## Computed density of states near the Fermi level, work function and surface energy of films that contain lithium

Calculations with PBEsol, performed in GPAW, yield the density of states near the Fermi level, work function and surface energy of the 6 films that contain lithium listed below.

\begin{tabular}{lrrrrr}
\hline
crystal & crystal structure & film & DOS within 0.2 eV of the Fermi level (states/eV per atom) & work function (eV) & surface energy (J/m²) \\
\hline
Li3Ag(0001) & P6\_3/mmc & 11.6 Å & 0.506 & 3.5 & 0.7 \\
LiIn2Ru(110) & Heusler & 4.5 Å & 0.617 & 4.0 & 1.0 \\
Li2InPd(110) & F-43m & 6.7 Å & 0.514 & 3.8 & 1.0 \\
LiSn2As2(11-20) & R-3m & 6.0 Å & 0.248 & 4.2 & 0.6 \\
LiGaPd2(110) & Heusler & 8.4 Å & 0.436 & 4.2 & 1.3 \\
Li2GaIr(110) & F-43m & 4.2 Å & 0.403 & 3.5 & 1.1 \\
\hline
\end{tabular}

Within this table, the density of states near the Fermi level and the work function show no clear relation.